This table holds calculated density of states near the Fermi level, distance to the site's neighbours, substitution energy and change in volume per atom for 10 cadmium-doped crystals. The calculations used PBEsol and were run in VASP 6.6.1.

```
crystal    crystal structure                      defect  DOS within 0.4 eV of the Fermi level (states/eV per atom)  mean distance to neighbours (Å)  substitution energy (eV)  change in volume (%)
CaMg3                  Fm-3m  Cd-doped, cell of 32 atoms                                                        0.5                           3.1616                    -0.283                 -1.04
Ca2Mg3In                R-3m  Cd-doped, cell of 24 atoms                                                        0.6                           3.0085                    -0.390                 -0.94
Li3Mg2                  P3m1  Cd-doped, cell of 40 atoms                                                        0.4                           3.0261                    -0.664                 -1.16
Li11Mg                 P-6m2  Cd-doped, cell of 48 atoms                                                        0.4                           3.0067                    -0.643                 -1.24
Al2NiAgRu               I4mm  Cd-doped, cell of 25 atoms                                                        0.4                           2.8627                    -0.016                  0.97
TiNbAlC                P-6m2  Cd-doped, cell of 32 atoms                                                        0.4                           2.9867                     1.048                  1.07
Al3Ni                   Cmmm  Cd-doped, cell of 32 atoms                                                        0.4                           2.7703                     0.938                  1.40
Al2Pt           antifluorite  Cd-doped, cell of 24 atoms                                                        0.4                           2.6692                     1.324                  1.51
Ag3Sb                   Pmm2  Cd-doped, cell of 32 atoms                                                        0.3                           3.0266                    -0.036                  0.76
Ti3Sn               P6_3/mmc  Cd-doped, cell of 24 atoms                                                        1.2                           2.9128                     1.376                 -0.15
```

The substitution energy ranges from -0.664 eV for Cd-doped Li3Mg2 to 1.376 eV for Cd-doped Ti3Sn. Where the substitution energy is higher, the change in volume per atom is mostly larger too. The tendency does not hold for Cd-doped Ti3Sn and Cd-doped Al3Ni. Here Cd-doped Ti3Sn has the higher substitution energy, 1.376 eV against 0.938 eV, but a smaller change in volume per atom, -0.15 % against 1.40 %. The energies below are for neutral defects, with atoms exchanged with the pure elements.